Calculated density of states near the Fermi level, surface energy and mean nearest-neighbour distance of films with (100) faces that contain silicon

All density of states near the Fermi level, surface energy and mean nearest-neighbour distance values for the 11 films with (100) faces that contain silicon below were calculated in GPAW at the PBE level.

| crystal | crystal structure | film | DOS within 0.2 eV of the Fermi level (states/eV per atom) | surface energy (J/m²) | mean nearest-neighbour distance (Å) |
|---|---|---|---|---|---|
| Si2GeC(100) | Pmn2_1 | 5.2 Å | 0.45 | 1.19 | 2.01 |
| Ni2SiGe(100) | Pmn2_1 | 8.5 Å | 0.48 | 1.62 | 2.30 |
| Pt2SiGe(100) | Pmma | 5.0 Å | 0.17 | 0.57 | 2.46 |
| TiSi2(100) | Cmcm | 7.1 Å | 0.64 | 1.96 | 2.48 |
| ZrHfSi4(100) | Pmma | 7.3 Å | 0.41 | 1.50 | 2.53 |
| LaPt2SiGe(100) | P4/nmm | 4.4 Å | 0.75 | 1.14 | 2.56 |
| TiTaSi2(100) | Cmmm | 10.7 Å | 0.66 | 1.96 | 2.58 |
| MoSiGe(100) | Cmmm | 7.0 Å | 0.74 | 1.84 | 2.58 |
| ZrHfSi2(100) | P2_1/m | 10.6 Å | 0.52 | 1.80 | 2.62 |
| TiSi(100) | Cmmm | 9.1 Å | 0.84 | 1.60 | 2.63 |
| YSi(100) | Cmcm | 4.3 Å | 0.66 | 1.55 | 2.66 |

The mean nearest-neighbour distance and the density of states near the Fermi level tend to rise together: where the mean nearest-neighbour distance is larger, the density of states near the Fermi level is mostly higher too. The tendency does not hold for every pair. ZrHfSi2(100) has the larger mean nearest-neighbour distance (2.62 Å against 2.56 Å for LaPt2SiGe(100)), yet its density of states near the Fermi level of 0.52 states/eV per atom is lower than that of LaPt2SiGe(100), at 0.75 states/eV per atom. Another case of this kind is found in Pt2SiGe(100) and Si2GeC(100). At 2.46 Å, the mean nearest-neighbour distance of Pt2SiGe(100) is larger than the 2.01 Å of Si2GeC(100), but the density of states near the Fermi level of Pt2SiGe(100), 0.17 states/eV per atom, is lower than the 0.45 states/eV per atom of Si2GeC(100). For the 3 crystals that contain titanium, the mean density of states near the Fermi level comes to 0.71 states/eV per atom, and for the others to 0.52 states/eV per atom.